Maximum atomic spin moment and work function of films with (110) faces

We report the maximum atomic spin moment and work function of 13 films with (110) faces. The values were obtained from LDA calculations in VASP 6.6.1. All structures were first relaxed with PBEsol, a method other than the one used here.

```
crystal         crystal structure                     film  max. spin moment of an atom (μB)  work function (eV)
LaCeMg2(110)              Heusler                    5.4 Å                             0.603               3.592
Sc2TiN3(110)                    –  10 Å, Ti at the surface                             0.274               3.958
TiFe2Sn(110)              Heusler                    4.2 Å                             1.063               4.309
CoCuAg2(110)                 P4mm                    7.7 Å                             1.643               4.773
Zn2CuPbO4(110)                  –   8 Å, Pb at the surface                             0.479               4.846
MnRh2Sn(110)              Heusler                    4.4 Å                             3.651               4.864
TaMn2Al(110)              Heusler                    6.3 Å                             1.927               4.956
FeNi(110)                  P4/mmm                    8.7 Å                             2.839               4.961
CrCo2Si(110)              Heusler                    5.9 Å                             2.317               5.016
Fe3Si(110)                  Fm-3m                    7.8 Å                             2.483               5.126
CoNi(110)                  P4/mmm                    5.1 Å                             1.813               5.168
FeRh(110)               CsCl type                   10.5 Å                             3.098               5.214
Fe2PdPt(110)                 Pmmm                    4.3 Å                             2.856               5.281
```

The maximum atomic spin moment mostly increases with the work function, so a larger work function usually means a larger maximum atomic spin moment. A departure from this pattern appears for CoNi(110) and MnRh2Sn(110). The work function is larger for CoNi(110) (5.168 eV) than for MnRh2Sn(110) (4.864 eV), yet the maximum atomic spin moment is smaller for CoNi(110) (1.813 μB) than for MnRh2Sn(110) (3.651 μB).